Calculations with PBEsol in SIESTA provided the gap between filled and empty levels and maximum atomic spin moment of the 6 silver-doped crystals that contain oxygen listed here. Structural relaxation was done separately, with PBE, before these calculations.

```
crystal	crystal structure	defect	gap between filled and empty levels (eV)	max. spin moment of an atom (μB)
NaFeO2	C2/m	Ag-doped, cell of 32 atoms	0.0	3.907
MgCdSn2O6	R3	Ag-doped, cell of 40 atoms	0.0	0.402
Si3SnO8	Immm	Ag-doped, cell of 48 atoms	0.1	0.383
ZnBeO2	I-42d	Ag-doped, cell of 40 atoms	0.2	0.326
LiCdPO4	C2	Ag-doped, +1.6% biaxial strain in the (110) plane, cell of 35 atoms	0.3	0.359
SiO2	C2	Ag-doped, cell of 24 atoms	0.3	0.370
```

As a tendency, the maximum atomic spin moment is smaller for the crystals with a larger gap between filled and empty levels. Ag-doped SiO2 and Ag-doped ZnBeO2 run against this tendency. The gap between filled and empty levels is 0.3 eV for Ag-doped SiO2 and 0.2 eV for Ag-doped ZnBeO2, but the maximum atomic spin moment of Ag-doped SiO2, 0.370 μB, is larger than that of Ag-doped ZnBeO2, 0.326 μB.